Table of maximum shift of a host atom and defect formation energy for boron interstitials in crystals that contain silicon

The following values of maximum shift of a host atom and defect formation energy for 13 boron interstitials in crystals that contain silicon are calculated, not measured. The calculations used PBEsol as implemented in VASP.

```
crystal,crystal structure,defect,max. shift of a host atom (Å),defect formation energy (eV)
Zr4HfTiSi4,P4/m,"B interstitial, cell of 31 atoms",0.27,-0.793
CsSi,Cmcm,"B interstitial, cell of 37 atoms",0.79,1.535
Pt2MoSi3,Pmc2_1,"B interstitial, cell of 25 atoms",0.40,1.926
SrSi2,P4_132,"B interstitial, cell of 25 atoms",0.68,2.142
ZrSiTe,P4/nmm,"B interstitial, cell of 25 atoms",0.16,2.167
TiSi2,Cmcm,"B interstitial, cell of 31 atoms",0.24,2.417
ZrSi2,Cmcm,"B interstitial, cell of 31 atoms",0.29,2.451
TaSiAs,P4/nmm,"B interstitial, +1% biaxial strain in the (001) plane, cell of 25 atoms",0.31,2.588
CoSi,P2_13,"B interstitial, cell of 33 atoms",0.30,3.200
WSiGe,I4mm,"B interstitial, cell of 28 atoms",0.26,3.326
WSi2,I4/mmm,"B interstitial, cell of 28 atoms",0.25,3.352
SiB3,Imma,"B interstitial, cell of 33 atoms",1.27,3.461
PtSi,Pnma,"B interstitial, cell of 33 atoms",0.33,4.005
```

The largest maximum shift of a host atom here belongs to the B interstitial in SiB3 (1.27 Å), and the smallest to the B interstitial in ZrSiTe (0.16 Å). The maximum shift of a host atom shows no obvious dependence on the defect formation energy across the table. The B interstitial in SrSi2 and the B interstitial in ZrSiTe are well matched in defect formation energy (2.142 eV, 2.167 eV) yet far apart in maximum shift of a host atom (0.68 Å, 0.16 Å). Defect energies are given for neutral defects, with atoms exchanged with the pure elements.